Fermi velocity, mean nearest-neighbour distance, density of states near the Fermi level and bulk modulus of crystals of the CsCl type

For each of 8 crystals of the CsCl type, Fermi velocity, mean nearest-neighbour distance, density of states near the Fermi level and bulk modulus are given. These were obtained with r2SCAN, run in the unnamed code.

| crystal | mean Fermi velocity (×10⁵ m/s) | mean nearest-neighbour distance (Å) | DOS within 0.2 eV of the Fermi level (states/eV per atom) | bulk modulus (GPa) |
|---|---|---|---|---|
| LaAg | 5.29 | 3.30 | 0.8 | 55 |
| LuHg | 6.25 | 3.13 | 0.6 | 81 |
| TiCu | 3.83 | 2.65 | 0.5 | 140 |
| AuPd | 5.08 | 2.77 | 0.6 | 164 |
| CoGe | 8.03 | 2.51 | 0.2 | 174 |
| BePd | 6.29 | 2.44 | 0.4 | 187 |
| NiSi | 7.14 | 2.42 | 0.2 | 200 |
| NbMo | 8.67 | 2.79 | 0.6 | 224 |

The largest mean nearest-neighbour distance is found for LaAg (3.30 Å), the smallest for NiSi (2.42 Å). A tendency is seen: as the density of states near the Fermi level rises, the mean nearest-neighbour distance mostly rises with it. The trend is not followed by BePd and CoGe. The density of states near the Fermi level of BePd is higher (0.4 states/eV per atom, against 0.2 states/eV per atom for CoGe), while the mean nearest-neighbour distance of BePd, at 2.44 Å, is smaller than the 2.51 Å of CoGe.